The table below summarises the elastic constant C44, density of states near the Fermi level, Debye temperature and formation energy of 9 crystals that contain iridium. All values were obtained from PBEsol calculations performed in Quantum ESPRESSO.

| crystal | structure | C44 (GPa) | DOS within 0.2 eV of the Fermi level (states/eV per atom) | elastic Debye temperature (K) | formation energy (eV/atom) |
|---|---|---|---|---|---|
| VIr3 | Cu3Au type | 288.61 | 0.6 | 488.74 | −0.49 |
| TaIr3 | Cu3Au type | 277.22 | 0.4 | 437.61 | −0.69 |
| AlIr7 | Fm-3m | 256.49 | 0.8 | 437.64 | −0.22 |
| IrRu | P-3m1 | 128.88 | 0.8 | 442.65 | −0.02 |
| Al2CuIr | P4/mmm | 118.78 | 0.3 | 407.92 | −0.57 |
| Al2Ir | P-62m | 68.48 | 0.2 | 398.40 | −0.75 |
| PtIrMo6 | Pm-3 | 67.48 | 1.2 | 373.36 | −0.10 |
| SrIr2 | cubic Laves | 65.66 | 1.0 | 257.28 | −0.22 |
| AlCuIr | half-Heusler | 7.36 | 0.5 | 124.58 | 0.06 |

Across the table, the Debye temperature spans from 124.58 K in AlCuIr up to 488.74 K in VIr3. A higher elastic constant C44 is, for the most part, accompanied by a higher Debye temperature. Comparing TaIr3 with IrRu illustrates a departure from the trend. With an elastic constant C44 of 277.22 GPa against 128.88 GPa, TaIr3 might be expected to follow the pattern, yet its Debye temperature of 437.61 K is lower than the 442.65 K found for IrRu.